### Computed basal-plane Drude plasma energy and bulk modulus of crystals of space group P4/nmm

The table below lists basal-plane Drude plasma energy and bulk modulus for 13 crystals of space group P4/nmm, all calculated with PBEsol in the unnamed plane-wave code.

```json
[
  {"crystal": "VWN", "basal-plane Drude plasma energy (eV)": 7.6, "bulk modulus (GPa)": 325.48},
  {"crystal": "NbSiC", "basal-plane Drude plasma energy (eV)": 7.0, "bulk modulus (GPa)": 201.86},
  {"crystal": "RuWN", "basal-plane Drude plasma energy (eV)": 6.8, "bulk modulus (GPa)": 357.09},
  {"crystal": "HfTaN", "basal-plane Drude plasma energy (eV)": 6.3, "bulk modulus (GPa)": 222.61},
  {"crystal": "AlAgSi", "basal-plane Drude plasma energy (eV)": 6.1, "bulk modulus (GPa)": 86.89},
  {"crystal": "TiPdSi", "basal-plane Drude plasma energy (eV)": 5.8, "bulk modulus (GPa)": 153.34},
  {"crystal": "TiNbCu", "basal-plane Drude plasma energy (eV)": 5.7, "bulk modulus (GPa)": 153.18},
  {"crystal": "NaCdSi", "basal-plane Drude plasma energy (eV)": 5.3, "bulk modulus (GPa)": 36.40},
  {"crystal": "VAu", "basal-plane Drude plasma energy (eV)": 4.7, "bulk modulus (GPa)": 192.78},
  {"crystal": "TiVSi", "basal-plane Drude plasma energy (eV)": 4.3, "bulk modulus (GPa)": 161.38},
  {"crystal": "MoSiAs", "basal-plane Drude plasma energy (eV)": 4.2, "bulk modulus (GPa)": 177.09},
  {"crystal": "LaGaRu", "basal-plane Drude plasma energy (eV)": 2.5, "bulk modulus (GPa)": 65.74},
  {"crystal": "NaAlSi", "basal-plane Drude plasma energy (eV)": 2.4, "bulk modulus (GPa)": 42.11}
]
```

As a rule, crystals with a higher bulk modulus here also have a higher basal-plane Drude plasma energy, though not every pair follows it. Look at VAu and AlAgSi to see that the rule is not strict: VAu has a higher bulk modulus (192.78 GPa against 86.89 GPa), but a lower basal-plane Drude plasma energy (4.7 eV against 6.1 eV). TiNbCu and MoSiAs form one more exception. Although MoSiAs has the higher bulk modulus (177.09 GPa, compared with 153.18 GPa for TiNbCu), the basal-plane Drude plasma energy of MoSiAs is lower, at 4.2 eV against 5.7 eV. Looking at the basal-plane Drude plasma energy, VWN sits at the top with 7.6 eV, while NaAlSi is at the bottom with 2.4 eV.